# Results for point defects in crystals that contain tin: distance to the site's neighbours, maximum gap near the Fermi level, change in volume per atom and substitution energy

For 6 point defects in crystals that contain tin, the distance to the site's neighbours, maximum gap near the Fermi level, change in volume per atom and substitution energy were calculated with r2SCAN+rVV10, using the unnamed code, and are summarised in the table.

| crystal | crystal structure | defect | mean distance to neighbours (Å) | max. gap near the Fermi level (eV) | change in volume (%) | substitution energy (eV) |
|---|---|---|---|---|---|---|
| SnS2 | CdI2 type | Cd-doped, cell of 27 atoms | 2.6390 | 1.417 | -2.84 | 2.122 |
| GeSn3O8 | C2/m | Sb-doped, cell of 48 atoms | 2.0074 | 1.536 | 0.95 | 1.869 |
| Zr2AuIrSn2 | R3m | Ru-doped, cell of 24 atoms | 2.7135 | 1.312 | 0.04 | 1.506 |
| Si2Ge3Sn | Cm | Sb-doped, cell of 36 atoms | 2.6084 | 0.437 | 1.23 | 0.943 |
| SnSb2Te4 | R-3m | Bi-doped, cell of 28 atoms | 3.1528 | 0.255 | 0.37 | 0.670 |
| Cu2ZnSnS4 | I-42m | Ag-doped, cell of 40 atoms | 2.4927 | 0.332 | 1.42 | 0.527 |

The change in volume per atom is largest for Ag-doped Cu2ZnSnS4, with 1.42 %, and smallest for Cd-doped SnS2, with -2.84 %. The substitution energy and the change in volume per atom tend to move in opposite directions, a higher substitution energy usually being accompanied by a smaller change in volume per atom. One departure from this is found for Sb-doped GeSn3O8 compared with Ru-doped Zr2AuIrSn2. The substitution energy is higher for Sb-doped GeSn3O8 (1.869 eV against 1.506 eV), but the change in volume per atom is larger (0.95 % against 0.04 %). Defect energies are given for neutral defects, with atoms exchanged with the pure elements.